For 18 crystals that contain aluminium, we calculated the mean nearest-neighbour distance and density with vdW-DF3-opt2 in Quantum ESPRESSO, and the results are collected in the table below. Mean atomic masses were taken from the formulas and are not results of the calculations. Some of these crystals exist only on paper, and calculations of this kind cannot tell whether all of them can be made.

```
crystal      structure  mean nearest-neighbour distance (Å)  density (g/cm³)  mean atomic mass (u)
AlBN2             P3m1                                1.648             3.28                    16
AlN           P4_2/mnm                                1.874             3.09                    20
AlBPN             P3m1                                1.775             2.97                    21
Al2PN           P4/mmm                                2.313             3.26                    25
Al4P3N           Pm-3m                                2.438             3.08                    27
GaAlN2            Cmmm                                1.900             4.48                    31
AlSbO3             R3m                                1.909             5.71                    39
Ti2Al         P6_3/mmc                                2.658             4.18                    41
AlAgO2        P6_3/mmc                                1.976             6.19                    42
InAlN2          Pmn2_1                                1.959             5.44                    42
AlBSbN            P3m1                                1.858             4.92                    43
AlCoGe          P4/nmm                                2.414             5.97                    53
AlCo4Si3Ge4      I-42m                                2.352             6.32                    53
Ba3AlO5         I4/mcm                                2.196             5.66                    58
AlIn2P3           Imm2                                2.434             4.04                    58
Ba6AlGaO10       I-42m                                2.212             5.85                    60
AlGaSbP           P3m1                                2.453             4.21                    62
AlRu         CsCl type                                2.588             7.97                    64
```

Of all entries, AlRu has the highest density (7.97 g/cm³) and AlBPN the lowest (2.97 g/cm³). A higher mean atomic mass is, for most entries, accompanied by a higher density. For AlGaSbP and AlAgO2, the trend does not hold: the mean atomic mass is 62 u for AlGaSbP and 42 u for AlAgO2, whereas the density is 4.21 g/cm³ and 6.19 g/cm³, respectively, so the density of AlGaSbP is lower. In the comparison between AlGaSbP and AlAgO2, the heavier atoms of AlGaSbP are more than offset by the room they take up: 24.59 Å³ per atom against 11.18 Å³. Density being mean atomic mass divided by volume per atom, AlGaSbP is the less dense crystal. Separating the 5 crystals that contain phosphorus from the rest gives mean densities of 3.51 g/cm³ and 5.31 g/cm³, respectively.